Below you'll find mean nearest-neighbour distance and density for 11 crystals that contain silver. These are calculated values. I used MACE with MACE-MPA-0. The mean atomic mass is not a result of the runs. It comes from the formula.

| crystal | mean atomic mass (u) | mean nearest-neighbour distance (Å) | density (g/cm³) |
|---|---|---|---|
| AgI (rock salt) | 117 | 3.082 | 6.7 |
| AgInTe2 (P3m1) | 119 | 2.798 | 5.6 |
| AgSbS2 (C2/c) | 73 | 2.485 | 4.9 |
| AgSbTe2 (P4/mmm) | 121 | 3.064 | 7.0 |
| In3Cu2Ag5 (Pm) | 101 | 2.754 | 8.7 |
| AlCd2AgTe4 (Pmm2) | 109 | 2.716 | 5.2 |
| AgCSN (R3m) | 41 | 1.557 | 2.9 |
| Ag3AsSe3 (R3c) | 91 | 2.517 | 6.0 |
| MgAg2SiS4 (I-42m) | 50 | 2.303 | 3.7 |
| Ag2S (Pn-3m) | 83 | 2.365 | 5.0 |
| GaAgAsCl (I2_12_12_1) | 72 | 2.451 | 4.4 |

AgI has the largest mean nearest-neighbour distance, at 3.082 Å. AgCSN has the smallest, at 1.557 Å. There is a rough trend. A larger mean nearest-neighbour distance mostly comes with a higher mean atomic mass. AgI and AgInTe2 go against this. AgI has the larger mean nearest-neighbour distance of the two (3.082 Å against 2.798 Å), but its mean atomic mass is lower: 117 u against 119 u.